Films with (010) faces and their density of states near the Fermi level and net spin moment per atom

Listed here are 8 films with (010) faces together with their density of states near the Fermi level and net spin moment per atom. The calculations used WC as implemented in SIESTA. The crystal structures were relaxed beforehand with PBE.

| crystal | crystal structure | film | DOS within 0.2 eV of the Fermi level (states/eV per atom) | net moment per atom (μB) |
|---|---|---|---|---|
| TiRuO4(010) | Cmmm | 13.3 Å | 0.587 | 0.159 |
| TiCrO4(010) | Cmmm | 9.7 Å | 0.304 | 0.333 |
| FeNiB2(010) | Amm2 | 8.7 Å | 0.522 | 0.336 |
| VWO4(010) | Cmmm | 6.9 Å | 0.520 | 0.370 |
| FeB(010) | – | 7 Å, Fe at the surface | 0.965 | 0.702 |
| CoNi3Pd2(010) | Amm2 | 5.6 Å | 1.500 | 0.804 |
| FeCo2Pt3(010) | C2/m | 5.7 Å | 1.361 | 1.449 |
| Fe3Pd(010) | Cmmm | 8.4 Å | 0.788 | 2.169 |

Density of states near the Fermi level ranges from 0.304 states/eV per atom for TiCrO4(010) up to 1.500 states/eV per atom for CoNi3Pd2(010). On the whole, net spin moment per atom follows density of states near the Fermi level: where the density of states near the Fermi level is higher, the net spin moment per atom tends to be larger. TiRuO4(010) and VWO4(010) go against this: TiRuO4(010) has the higher density of states near the Fermi level of the two (0.587 states/eV per atom against 0.520 states/eV per atom), yet its net spin moment per atom is smaller, 0.159 μB against 0.370 μB. A mean density of states near the Fermi level of 0.470 states/eV per atom holds for the 3 crystals that contain oxygen, against 1.027 states/eV per atom for the rest.